## Crystals of space group Cm that contain oxygen: band gap, density and formation energy

Calculated values (PBE, the unnamed code) of the band gap, density and formation energy are tabulated for 15 crystals of space group Cm that contain oxygen.

```
crystal	band gap (eV)	density (g/cm³)	formation energy (eV/atom)
LaScTa2O8	3.417	6.71	-3.1350
Ta2VMoO8	0.000	6.66	-2.3505
NaMn2HO5	0.000	3.41	-1.4845
ZrHfSiGeO8	3.675	5.71	-2.6805
MgZn2O3	1.425	4.58	-1.8243
Y2TaAsO8	2.574	6.25	-2.6591
In2SiGeO7	2.256	5.17	-1.9018
MnSnBi2O6	0.000	7.42	-1.2776
Y2TaPO8	2.779	6.05	-2.8338
Y2TaNO8	0.421	5.42	-2.1288
ZrWSb2O2	0.000	6.83	-0.9957
CdSiO3	0.000	5.01	-1.7779
ZnSnBi2O6	1.719	7.72	-1.2777
HfNbSiGeO8	0.000	5.80	-2.4287
Y2TaSbO8	3.261	6.26	-2.7224
```

A tendency is seen for the band gap to be smaller in crystals whose formation energy is higher. Against the tendency, the band gap of ZnSnBi2O6 is larger than that of Ta2VMoO8 (1.719 eV against 0.000 eV), although ZnSnBi2O6 has the higher formation energy (−1.2777 eV/atom against −2.3505 eV/atom). MgZn2O3 and HfNbSiGeO8 likewise depart from the tendency. The formation energy of MgZn2O3 is higher (−1.8243 eV/atom against −2.4287 eV/atom), but its band gap, at 1.425 eV, is larger than the 0.000 eV of HfNbSiGeO8. MnSnBi2O6 (formation energy −1.2776 eV/atom, band gap 0.000 eV) and ZnSnBi2O6 (formation energy −1.2777 eV/atom, band gap 1.719 eV) match in the one property but not in the other.